Listed here are 9 crystals of four elements together with their formation energy, density and volume per atom, which were obtained from MACE-MPA-0+D3(BJ) calculations in MACE 0.3.16.

| crystal | formation energy (eV/atom) | density (g/cm³) | volume per atom (Å³) |
|---|---|---|---|
| GaInSeS (Pm) | -0.59 | 4.724 | 25.97 |
| Li2ZrTeO6 (R3) | -2.33 | 4.971 | 10.98 |
| In4TeSe2S (Pm) | -0.45 | 5.273 | 30.58 |
| Li2TaNbO6 (C2/c) | -2.72 | 5.329 | 11.96 |
| Cs2BiSbO4 (P1) | -1.62 | 5.764 | 23.79 |
| SrTi2PbO6 (P4mm) | -2.95 | 6.543 | 12.35 |
| Ba2TaGaN4 (P4mm) | -0.94 | 7.386 | 16.34 |
| TiRuBi2O6 (R-3m) | -1.70 | 8.613 | 12.78 |
| LaHfNO2 (Pmma) | -2.94 | 8.703 | 13.87 |

The lowest formation energy is found for SrTi2PbO6 (-2.95 eV/atom), the highest formation energy for In4TeSe2S (-0.45 eV/atom). In most cases, a larger volume per atom goes together with a higher formation energy. This does not hold for SrTi2PbO6 compared with Li2ZrTeO6. With a larger volume per atom, 12.35 Å³ versus 10.98 Å³, SrTi2PbO6 nonetheless has a lower formation energy, -2.95 eV/atom versus -2.33 eV/atom. Averaged over the 6 entries that contain oxygen, the formation energy is -2.38 eV/atom, whereas the remaining crystals average -0.66 eV/atom.